Below, the band gaps are listed for 13 crystals that contain selenium. These values were obtained from calculations with G0W0@PBEsol in VASP 6.6.1. The crystal structures had been relaxed with r2SCAN+rVV10 before these calculations were made. Unlike the other columns, the mean atomic mass follows from the formula and not from the calculations.

| crystal | mean atomic mass (u) | band gap (eV) |
|---|---|---|
| Ge2Sn2Se3S (Pm) | 81 | 0.76 |
| Ge3PbSe4 (Pm) | 93 | 0.85 |
| GeSnTeSe (Pm) | 99 | 0.71 |
| W2TeSe3 (P3m1) | 122 | 1.19 |
| WSe2 (P6_3/mmc) | 114 | 1.32 |
| Sn2TeSe (Pmn2_1) | 111 | 0.66 |
| GeSnSeS (P2_1/m) | 76 | 1.09 |
| WMo3Se8 (Pmm2) | 92 | 1.23 |
| Ge4TeSe3 (P2_1/m) | 82 | 0.91 |
| GeSnSe2 (Pmn2_1) | 87 | 0.79 |
| Pb2TeSe (Pmn2_1) | 155 | 0.84 |
| Sn4Se3S (Pm) | 93 | 0.84 |
| Ge4Se3S (Pm) | 70 | 1.26 |

The largest band gap in the table is found for WSe2 (1.32 eV), and the smallest for Sn2TeSe (0.66 eV). Within this table, the mean atomic mass gives no clear indication of the band gap.